Table of mean nearest-neighbour distance and formation energy for crystals that contain magnesium

Calculations with WC in SIESTA give the mean nearest-neighbour distance and formation energy of the 17 crystals that contain magnesium shown in the table.

| crystal | mean nearest-neighbour distance (Å) | formation energy (eV/atom) |
|---|---|---|
| YMgPt (P-62m) | 2.83 | -0.9438 |
| Mg8SiGe3 (Pm-3m) | 2.76 | -0.2727 |
| Mg8Si3Ge (Pm-3m) | 2.76 | -0.2018 |
| Mg2Zn2Te3Se (Pmm2) | 2.61 | -0.6258 |
| Mg3CdSe4 (P-43m) | 2.60 | -1.0968 |
| Mg3Hg3Se2S4 (Cm) | 2.59 | -0.9374 |
| MgZn5Te3Se3 (P3m1) | 2.54 | -0.4741 |
| MgSi2 (CdI2 type) | 2.54 | 0.0436 |
| MgIn2S4 (spinel) | 2.53 | -0.9056 |
| MgGa2P2 (R-3m) | 2.49 | -0.3881 |
| MgZn2Cd2S5 (R3m) | 2.40 | -0.8624 |
| MgZn2SeS2 (I-4m2) | 2.39 | -0.9494 |
| MgNi2O3 (P-3m1) | 2.09 | -1.4003 |
| Mg3HgF8 (C2/m) | 2.03 | -3.1014 |
| Mg2SnO4 (spinel) | 2.03 | -2.3212 |
| MgMn4O8 (R-3m) | 1.93 | -2.0191 |
| MgSiO3 (R32) | 1.85 | -2.7446 |

Mean nearest-neighbour distance and formation energy tend to rise together, a larger mean nearest-neighbour distance mostly going with a higher formation energy. The tendency does not hold for YMgPt and MgSi2: the mean nearest-neighbour distance of YMgPt is larger (2.83 Å against 2.54 Å), while its formation energy is lower (-0.9438 eV/atom against 0.0436 eV/atom). The largest mean nearest-neighbour distance, 2.83 Å, belongs to YMgPt, the smallest, 1.85 Å, to MgSiO3.